**Computed maximum atomic spin moment and density of states near the Fermi level of selected films with (110) faces**

We calculated the maximum atomic spin moment and density of states near the Fermi level of 16 films with (110) faces with PBEsol in FLEUR, and the table summarizes the results. Before these calculations, the structures were relaxed with a different method, PBE.

\begin{tabular}{lrrrr}
\hline
crystal & crystal structure & film & max. spin moment of an atom (μB) & DOS within 0.2 eV of the Fermi level (states/eV per atom) \\
\hline
TiNb(110) & – & 9 Å, Ti at the surface & 0.5 & 1.8 \\
Ni2CuPt(110) & – & 8 Å, Cu at the surface & 0.7 & 1.5 \\
Fe2CoNi(110) & P4/mmm & 8.2 Å & 2.9 & 0.8 \\
NiPt(110) & – & 8 Å, Pt at the surface & 0.8 & 1.7 \\
MnZn2Cu(110) & P4/mmm & 7.7 Å & 3.6 & 0.6 \\
Fe(110) & bcc & 16.0 Å & 2.6 & 1.1 \\
Al2CoNi(110) & P4/mmm & 6.1 Å & 0.0 & 0.6 \\
Mg2Fe3Rh5(110) & – & 11 Å, Mg at the surface & 3.2 & 0.6 \\
Ni5Pt2(110) & – & 9 Å, Pt at the surface & 0.8 & 1.8 \\
Al3Ga2Co5(110) & – & 10 Å, Ga at the surface & 0.0 & 0.6 \\
Ti2TaN3(110) & – & 9 Å, Ta at the surface & 0.0 & 0.5 \\
FeNi(110) & P4/mmm & 8.9 Å & 3.0 & 0.9 \\
CoNiPt2(110) & Pmmm & 8.7 Å & 2.0 & 1.3 \\
CoPt(110) & P4/mmm & 11.4 Å & 2.1 & 1.3 \\
AlFe(110) & CsCl type & 10.2 Å & 2.0 & 1.0 \\
MnNi(110) & CsCl type & 4.1 Å & 3.6 & 0.6 \\
\hline
\end{tabular}

We see no clear trend connecting the density of states near the Fermi level to the maximum atomic spin moment here.